For 13 crystals of two elements, I computed the c-axis phonon-limited resistivity at 300 K and electron–phonon coupling constant with the unnamed code at the r2SCAN level, and the results are collected in the following table.

| crystal | structure | c-axis phonon-limited resistivity at 300 K (μΩ cm) | electron–phonon coupling λ |
|---|---|---|---|
| Y3O | P6_322 | 52.23 | 0.672 |
| Sc3O | P6_322 | 49.63 | 0.558 |
| TaNi3 | P6_3/mmc | 33.18 | 0.390 |
| TaPd | P4/nmm | 25.35 | 0.352 |
| TaAu | P4/mmm | 17.88 | 0.447 |
| Ti2Si | P-62m | 12.80 | 0.175 |
| PdPt | R-3m | 10.62 | 0.448 |
| TiN | NiAs type | 9.55 | 0.350 |
| TaPt | P4/mmm | 9.44 | 0.335 |
| InAu2 | I4/mmm | 8.81 | 0.514 |
| TaIr3 | P6_3/mmc | 7.66 | 0.219 |
| InCu5 | P-62m | 3.69 | 0.257 |
| CuPd | R-3m | 2.82 | 0.126 |

Among these crystals, the electron–phonon coupling constant reaches its maximum of 0.672 for Y3O and its minimum of 0.126 for CuPd. A higher c-axis phonon-limited resistivity at 300 K usually goes together with a larger electron–phonon coupling constant in this table. The tendency does not hold for TaPd and InAu2. The c-axis phonon-limited resistivity at 300 K is 25.35 μΩ cm for TaPd and 8.81 μΩ cm for InAu2, so it is higher for TaPd, whereas the electron–phonon coupling constant of TaPd (0.352) is smaller than that of InAu2 (0.514).